### Calculated outward shift of the neighbours and defect formation energy for nitrogen vacancies in crystals that contain nitrogen

Each row holds one of 11 nitrogen vacancies in crystals that contain nitrogen, with its outward shift of the neighbours and defect formation energy as calculated by PET-OMat-S in UPET.

```json
[
  {"crystal": "SiGe5N8", "crystal structure": "Pm", "defect": "N vacancy (site 4 of 8), cell of 27 atoms", "mean outward shift of neighbours (Å)": -0.1, "defect formation energy (eV)": 2.29},
  {"crystal": "Si5GeN8", "crystal structure": "Pm", "defect": "N vacancy (site 5 of 8), cell of 27 atoms", "mean outward shift of neighbours (Å)": 0.0, "defect formation energy (eV)": 4.95},
  {"crystal": "Ti3Nb2CN4", "crystal structure": "Cm", "defect": "N vacancy (site 3 of 4), cell of 29 atoms", "mean outward shift of neighbours (Å)": 0.1, "defect formation energy (eV)": 2.33},
  {"crystal": "B2PN", "crystal structure": "R3m", "defect": "N vacancy, cell of 27 atoms", "mean outward shift of neighbours (Å)": -0.4, "defect formation energy (eV)": 2.66},
  {"crystal": "GaIn5N6", "crystal structure": "P3m1", "defect": "N vacancy (site 6 of 6), cell of 35 atoms", "mean outward shift of neighbours (Å)": 0.1, "defect formation energy (eV)": 1.64},
  {"crystal": "ZrHfN2", "crystal structure": "P-3m1", "defect": "N vacancy (next to 3 Hf and 3 Zr), cell of 31 atoms", "mean outward shift of neighbours (Å)": 0.0, "defect formation energy (eV)": 3.46},
  {"crystal": "Al5GaN6", "crystal structure": "Cm", "defect": "N vacancy (site 6 of 6), cell of 35 atoms", "mean outward shift of neighbours (Å)": 0.0, "defect formation energy (eV)": 4.05},
  {"crystal": "Hf2TiCN2", "crystal structure": "P3m1", "defect": "N vacancy (site 4 of 4), cell of 35 atoms", "mean outward shift of neighbours (Å)": 0.0, "defect formation energy (eV)": 3.61},
  {"crystal": "ScInN2", "crystal structure": "R-3m", "defect": "N vacancy (next to 6 In), cell of 31 atoms", "mean outward shift of neighbours (Å)": 0.0, "defect formation energy (eV)": 1.29},
  {"crystal": "Y2Sc2InN5", "crystal structure": "C2/m", "defect": "N vacancy (next to 1 In, 3 Sc and 2 Y), cell of 29 atoms", "mean outward shift of neighbours (Å)": 0.0, "defect formation energy (eV)": 2.79},
  {"crystal": "YSc2N3", "crystal structure": "P4/mmm", "defect": "N vacancy (next to 6 Sc), cell of 47 atoms", "mean outward shift of neighbours (Å)": 0.1, "defect formation energy (eV)": 3.31}
]
```

We see no clear link between the outward shift of the neighbours and the defect formation energy across this table. The 3 crystals that contain indium have a mean defect formation energy of 1.91 eV. The others average 3.33 eV.